The table gives the substitution energy and change in volume per atom calculated for 16 sulfur-doped crystals. The calculations were performed with the unnamed code at the r2SCAN level.

```
crystal    crystal structure                     defect  substitution energy (eV)  change in volume (%)
Mo3P2C                   R32  S-doped, cell of 24 atoms                     -1.53                   2.6
BaZnSnSb2             Cmc2_1  S-doped, cell of 30 atoms                     -0.62                  -0.8
TiC                rock salt  S-doped, cell of 54 atoms                     -0.42                   1.7
KMo3Se3               P6_3/m  S-doped, cell of 28 atoms                     -0.26                  -0.6
TaP                   I4_1md  S-doped, cell of 36 atoms                     -0.11                  -0.2
PbSe2                 I4/mcm  S-doped, cell of 24 atoms                      0.04                  -0.8
Hf5C3N2                 R-3m  S-doped, cell of 30 atoms                      0.12                   2.5
CdGeAs2                I-42d  S-doped, cell of 32 atoms                      0.13                   0.2
Ti8C5                   R-3m  S-doped, cell of 26 atoms                      0.15                   2.6
GaAlP2                   R3m  S-doped, cell of 28 atoms                      0.15                   0.4
TaC                rock salt  S-doped, cell of 54 atoms                      1.42                   1.7
Ca2PtO4                 Pbam  S-doped, cell of 28 atoms                      1.69                   4.3
CdO                rock salt  S-doped, cell of 32 atoms                      1.89                   3.3
Ba2IrO4               I4/mmm  S-doped, cell of 35 atoms                      2.06                   3.1
BaRuO3                  R-3m  S-doped, cell of 30 atoms                      2.42                   3.2
CaF2                fluorite  S-doped, cell of 48 atoms                      7.62                   3.4
```

Crystals with a higher substitution energy tend to have a larger change in volume per atom as well. An exception is found for S-doped CdGeAs2 and S-doped Mo3P2C. The substitution energy of S-doped CdGeAs2 is higher (0.13 eV against -1.53 eV), yet its change in volume per atom is smaller (0.2 % against 2.6 %). The substitution energy ranges from -1.53 eV for S-doped Mo3P2C to 7.62 eV for S-doped CaF2.

The energies reported for the defects, which are all neutral, correspond to the exchange of atoms with the pure elements.